The maximum atomic spin moment and gap between filled and empty levels listed here for 11 point defects in crystals that contain aluminium are calculated values. We obtained them with HSE06 in VASP. Before these calculations, all structures had been relaxed with PBEsol.

| crystal | crystal structure | defect | max. spin moment of an atom (μB) | gap between filled and empty levels (eV) |
|---|---|---|---|---|
| Li2AlFeO4 | Pmn2_1 | O vacancy (site 1 of 3), cell of 31 atoms | 4.13 | 1.262 |
| Cr3AlCl4O4 | – | Cr vacancy (6-fold site), sheet, cell of 23 atoms | 2.73 | 0.623 |
| Li2AlGaO4 | C222_1 | 25% Ti | 0.85 | 1.347 |
| ScAlO3 | R32 | Ti-doped, cell of 40 atoms | 0.81 | 2.819 |
| MgAl2H8 | – | Cd-doped, sheet, cell of 44 atoms | 0.33 | 2.783 |
| GaAlP2 | R3m | Sn-doped, +4.5% biaxial strain in the (0001) plane, cell of 28 atoms | 0.31 | 0.460 |
| ScAlN2 | P4/mmm | N interstitial, cell of 33 atoms | 0.24 | 0.586 |
| AlBN2 | P3m1 | Mg-doped, −2% biaxial strain in the (0001) plane, cell of 32 atoms | 0.24 | 0.000 |
| AlInS3 | R3c | Pb-doped, cell of 30 atoms | 0.16 | 0.023 |
| AlSnHN2 | P-6m2 | Al-on-Sn antisite, cell of 30 atoms | 0.12 | 0.000 |
| AlGaCu2O4 | P-3m1 | Hg-doped, cell of 32 atoms | 0.11 | 0.000 |

If you separate the 3 crystals that contain nitrogen from the others, their mean gap between filled and empty levels is 0.195 eV, against 1.165 eV for the remainder. Across the table, a larger maximum atomic spin moment tends to go with a larger gap between filled and empty levels. Compare the O vacancy in Li2AlFeO4 with Ti-doped ScAlO3. Although the O vacancy in Li2AlFeO4 has the larger maximum atomic spin moment (4.13 μB, against 0.81 μB), its gap between filled and empty levels of 1.262 eV is smaller than the 2.819 eV of Ti-doped ScAlO3.